We calculated the densities of states near the Fermi level of 15 crystals that contain germanium with revPBE, using Quantum ESPRESSO 7.5, and list them in the table. Before these calculations, the structures were relaxed with PBEsol, which is not the method used for the values themselves. Only the mean atomic mass is not a calculated result. It is obtained from the formula.

```
crystal      structure  mean atomic mass (u)  DOS within 0.2 eV of the Fermi level (states/eV per atom)
GePb3C2          I-4m2                119.71                                                       0.25
Ge3Pb           P6_3mc                106.27                                                       0.18
CoPtGe2           P2_1                 99.82                                                       0.46
NiPtGe2         Pmn2_1                 99.76                                                       0.30
Ni2PdPtGe4          Pm                 88.68                                                       0.36
Co2Pt2Si3Ge         Pm                 83.11                                                       0.18
Ni3PtSiGe         P3m1                 78.65                                                       0.55
Pd2SiGe         P2_1/m                 78.39                                                       0.25
CoPdGe2           P2_1                 77.65                                                       0.51
NiPdGe2         Pmn2_1                 77.59                                                       0.27
CoNiGe2           P2_1                 65.72                                                       0.50
CoNi5Si2Ge        Amm2                 53.47                                                       0.52
Co2Ni2Si3Ge         Pm                 49.02                                                       0.36
GeSiC2            Pmm2                 31.18                                                       0.25
Si3GeC2          I-4m2                 30.15                                                       0.20
```

In CoNiGe2 0.50 states/eV per atom, CoPdGe2 0.51 states/eV per atom, CoPtGe2 0.46 states/eV per atom, the steps down the group do not move the density of states near the Fermi level consistently one way. For these crystals, there is no evident connection between the density of states near the Fermi level and the mean atomic mass. A mean density of states near the Fermi level of 0.23 states/eV per atom belongs to the 3 crystals that contain carbon, and one of 0.37 states/eV per atom to all the others.